For 15 crystals that contain selenium, the table gives the density, formation energy and mean nearest-neighbour distance as obtained from PBE+D3(BJ) calculations carried out with GPAW 26.7.0.

| crystal | structure | density (g/cm³) | formation energy (eV/atom) | mean nearest-neighbour distance (Å) |
|---|---|---|---|---|
| HfSe2 | CdI2 type | 7.7 | -1.3362 | 2.669 |
| HfTaSe2S2 | P2/m | 7.6 | -1.2287 | 2.529 |
| NbSe2 | P-6m2 | 6.7 | -0.8643 | 2.589 |
| NbW3Se4S4 | P3m1 | 8.0 | -0.8067 | 2.475 |
| VAlSe2S2 | Pm | 4.4 | -0.7532 | 2.378 |
| ZrW3Se8 | P-6m2 | 8.5 | -0.6676 | 2.571 |
| Mo4Te2Se5S | P3m1 | 7.3 | -0.6028 | 2.539 |
| Al2In2Se3S | P3m1 | 4.5 | -0.5948 | 2.523 |
| Ga8Se7S | P3m1 | 4.9 | -0.5818 | 2.456 |
| Ta2Pt3Se9S | P3m1 | 9.0 | -0.5255 | 2.536 |
| ReWMo2Se8 | Pmm2 | 8.4 | -0.5161 | 2.519 |
| W2Sn2SeS7 | P3m1 | 6.3 | -0.4698 | 2.511 |
| CdHgSeS | P3m1 | 6.5 | -0.4091 | 2.589 |
| ReWSe4 | Pm | 9.4 | -0.3902 | 2.522 |
| Sb2TeSe2 | R-3m | 6.3 | -0.1944 | 2.876 |

Between the mean nearest-neighbour distance and the density there is no clear relation in this table. Although the mean nearest-neighbour distance is almost equal for HfTaSe2S2 (2.529 Å) and Al2In2Se3S (2.523 Å), the density differs markedly, 7.6 g/cm³ against 4.5 g/cm³.